Calculated formation energy, volume per atom and density of 10 crystals that contain oxygen. Method PBE, program SIESTA 5.4.2.

```
crystal            formation energy (eV/atom)  volume per atom (Å³)  density (g/cm³)
TaNbO4 (Cmmm)                           -2.61                  12.0            7.793
TaAlO4 (I-4m2)                          -2.89                  11.8            6.394
W3MoO12 (P4)                            -2.19                  13.8            6.306
Zn3SnO4 (P3m1)                          -1.41                  13.7            5.742
Ca4PtO6 (R-3c)                          -2.46                  13.2            5.158
MgZnGe2O4 (Cmmm)                        -1.30                  12.1            5.139
MgZn2O3 (Cmc2_1)                        -1.98                  12.3            4.556
Mg2InPO2 (I4/mmm)                       -1.55                  15.2            4.112
Nb2O5 (I4/mmm)                          -2.64                  19.3            3.275
HfSiO4 (F-43m)                          -2.95                  23.5            3.183
```

HfSiO4 tops the table in volume per atom with 23.5 Å³, and TaAlO4 comes last with 11.8 Å³. On the whole, the higher the density, the smaller the volume per atom. Against the trend, W3MoO12 has a higher density than MgZnGe2O4, 6.306 g/cm³ against 5.139 g/cm³, while its volume per atom of 13.8 Å³ is larger than the 12.1 Å³ of MgZnGe2O4. Density is mean atomic mass over volume per atom. For W3MoO12 the mass is 52.5 u, for MgZnGe2O4 only 37.4 u, so W3MoO12 is denser although each atom takes up more room. The same holds for Zn3SnO4 against MgZn2O3, where the density is higher for Zn3SnO4 (5.742 g/cm³ against 4.556 g/cm³) while the volume per atom is larger (13.7 Å³ against 12.3 Å³). Although its volume per atom is larger, Zn3SnO4 has the higher density of the two. Its mean atomic mass, 47.4 u compared with 33.8 u for MgZn2O3, more than makes up for the extra volume.